Computed values for crystals with the cubic Laves structure: lattice parameter a, formation energy, shear modulus and elastic constant C11

Here we turn to 8 crystals with the cubic Laves structure, whose lattice parameter a, formation energy, shear modulus and elastic constant C11 were calculated with r2SCAN. All calculations were made in GPAW, and the table below sets out the results.

| crystal | a (Å) | formation energy (eV/atom) | shear modulus (GPa) | C11 (GPa) |
|---|---|---|---|---|
| Au2Bi | 8.06 | 0.0182 | 21.6 | 136.2 |
| SrPd2 | 7.87 | -0.6684 | 34.7 | 124.8 |
| CaPd2 | 7.69 | -0.7191 | 40.2 | 144.2 |
| LaAl2 | 8.13 | -0.5477 | 49.4 | 147.8 |
| SrPt2 | 7.84 | -0.9307 | 53.7 | 186.3 |
| LaPt2 | 7.84 | -1.1450 | 61.1 | 216.8 |
| YAl2 | 7.85 | -0.5995 | 66.6 | 190.1 |
| LuAl2 | 7.70 | -0.5542 | 71.7 | 202.6 |

- As a broad tendency, the crystals with the higher shear modulus are also those with the higher elastic constant C11, but the tendency admits exceptions.
- The tendency does not hold for SrPd2 and Au2Bi. Here the crystal with the higher shear modulus, SrPd2 (34.7 GPa against 21.6 GPa), has the lower elastic constant C11: 124.8 GPa against 136.2 GPa.
- The highest shear modulus in the table belongs to LuAl2 (71.7 GPa), the lowest to Au2Bi (21.6 GPa).
- Averaged over the 3 crystals that contain aluminium, the shear modulus comes to 62.6 GPa, compared with 42.3 GPa for the rest.